Density of states near the Fermi level, net spin moment per atom and work function for a set of films that contain manganese

Using LDA as implemented in CP2K 2026.2, the density of states near the Fermi level, net spin moment per atom and work function of 6 films that contain manganese were calculated. The results are shown below. Before these calculations, the structures were relaxed with PBE.

\begin{tabular}{lrrrrr}
\hline
crystal & crystal structure & film & DOS within 0.2 eV of the Fermi level (states/eV per atom) & net moment per atom (μB) & work function (eV) \\
\hline
MnNiP(010) & Pnma & 6.9 Å & 0.76 & 1.11 & 4.595 \\
MnNiGe(11-20) & P6\_3/mmc & 8.2 Å & 0.80 & 1.16 & 4.574 \\
MnZn3(111) & Cu3Au type & 8.8 Å & 0.54 & 0.89 & 4.526 \\
MnSi(001) & P2\_13 & 9.1 Å & 0.61 & 0.81 & 4.290 \\
CsMn2P2(101) & I4/mmm & 7.4 Å & 0.50 & 1.01 & 3.641 \\
MnO(001) & rock salt & 8.9 Å & 0.28 & 2.44 & 2.879 \\
\hline
\end{tabular}

No clear connection between the density of states near the Fermi level and the net spin moment per atom can be seen among these crystals. At 2.44 μB, the net spin moment per atom of MnO(001) is the largest listed here. The smallest value, 0.81 μB, is that of MnSi(001).